This data set holds 12 point defects in crystals that contain copper with their defect formation energy, outward shift of the neighbours and maximum shift of a host atom, all calculated with MACE-MPA-0 using MACE.

<table>
<tr><th>crystal</th><th>crystal structure</th><th>defect</th><th>defect formation energy (eV)</th><th>mean outward shift of neighbours (Å)</th><th>max. shift of a host atom (Å)</th></tr>
<tr><td>Cu</td><td>fcc</td><td>Cu vacancy, cell of 26 atoms</td><td>1.1</td><td>-0.02</td><td>0.02</td></tr>
<tr><td>ScInCu2O4</td><td>R-3m</td><td>Cu-on-Sc antisite, cell of 32 atoms</td><td>7.9</td><td>0.03</td><td>0.03</td></tr>
<tr><td>AlNiCu</td><td>P3m1</td><td>Al-on-Ni antisite, cell of 27 atoms</td><td>-0.3</td><td>0.00</td><td>0.08</td></tr>
<tr><td>Cu2O</td><td>R-3m</td><td>Cu vacancy (4-fold site), cell of 23 atoms</td><td>-0.9</td><td>0.04</td><td>0.09</td></tr>
<tr><td>InCu7O4</td><td>P2/m</td><td>Cu vacancy (site 4 of 4), cell of 23 atoms</td><td>-0.1</td><td>0.00</td><td>0.10</td></tr>
<tr><td>Al3Ni2Cu</td><td>P4mm</td><td>Cu-on-Al antisite (next to 8 Al, 1 Cu and 5 Ni), cell of 24 atoms</td><td>0.5</td><td>-0.01</td><td>0.13</td></tr>
<tr><td>MgCuP</td><td>Pnma</td><td>Cu vacancy, cell of 23 atoms</td><td>0.4</td><td>-0.04</td><td>0.15</td></tr>
<tr><td>TaAl7CuMo2</td><td>Cm</td><td>Al vacancy (next to 7 Al, 3 Mo and 2 Ta), cell of 32 atoms</td><td>2.3</td><td>-0.04</td><td>0.15</td></tr>
<tr><td>MgCuSb</td><td>I-4m2</td><td>Cu-on-Sb antisite, −1.5% biaxial strain in the (001) plane, cell of 24 atoms</td><td>1.3</td><td>0.00</td><td>0.18</td></tr>
<tr><td>InCuSe2</td><td>I-42d</td><td>Cu-on-In antisite, cell of 32 atoms</td><td>1.0</td><td>-0.19</td><td>0.19</td></tr>
<tr><td>ScInCu</td><td>P6_3/mmc</td><td>In vacancy, cell of 35 atoms</td><td>2.1</td><td>-0.07</td><td>0.22</td></tr>
<tr><td>Al4CoCu</td><td>P4/mmm</td><td>Co-on-Al antisite, cell of 24 atoms</td><td>0.1</td><td>-0.20</td><td>0.56</td></tr>
</table>

- A larger outward shift of the neighbours tended to go with a smaller maximum shift of a host atom in this table.
- The Cu vacancy in Cu2O and the Cu vacancy in Cu did not fit this. The outward shift of the neighbours of the Cu vacancy in Cu2O was larger (0.04 Å against -0.02 Å), but its maximum shift of a host atom, 0.09 Å, was larger than the 0.02 Å of the Cu vacancy in Cu.
- The Cu vacancy in Cu2O came out with the largest outward shift of the neighbours (0.04 Å), while the Co-on-Al antisite in Al4CoCu had the smallest (-0.20 Å).
- Of the crystals in the table, 3 contain oxygen. Their mean outward shift of the neighbours was 0.02 Å, against -0.06 Å for the others.

The energies listed are for neutral defects, taking the pure elements as the source and sink of exchanged atoms.